Collected below are 7 crystals that contain tantalum and their mean nearest-neighbour distance, density of states near the Fermi level and density, each value the result of a PBE calculation in VASP.

```
crystal           structure  mean nearest-neighbour distance (Å)  DOS within 0.2 eV of the Fermi level (states/eV per atom)  density (g/cm³)
Zr2TaC3              I4/mmm                               2.2694                                                       0.24             8.93
MgTaO3     cubic perovskite                               2.1655                                                       0.31             6.57
TaW2Mo2              I4/mmm                               2.7526                                                       0.38            15.00
TiTaGe2O6             Fm-3m                               2.1362                                                       0.45             6.29
TaNbNi6                Pmm2                               2.5349                                                       0.65            10.51
LiTaRu2             Heusler                               2.6467                                                       0.84            11.34
ZrTa                 P4/mmm                               2.9203                                                       1.56            11.01
```

Looking at density alone, TaW2Mo2 leads with 15.00 g/cm³, and TiTaGe2O6 trails with 6.29 g/cm³. Where the density is higher, the mean nearest-neighbour distance is mostly larger too. Not every pair fits. With a density of 15.00 g/cm³, TaW2Mo2 is ahead of ZrTa at 11.01 g/cm³, but its mean nearest-neighbour distance of 2.7526 Å is smaller than the 2.9203 Å of ZrTa.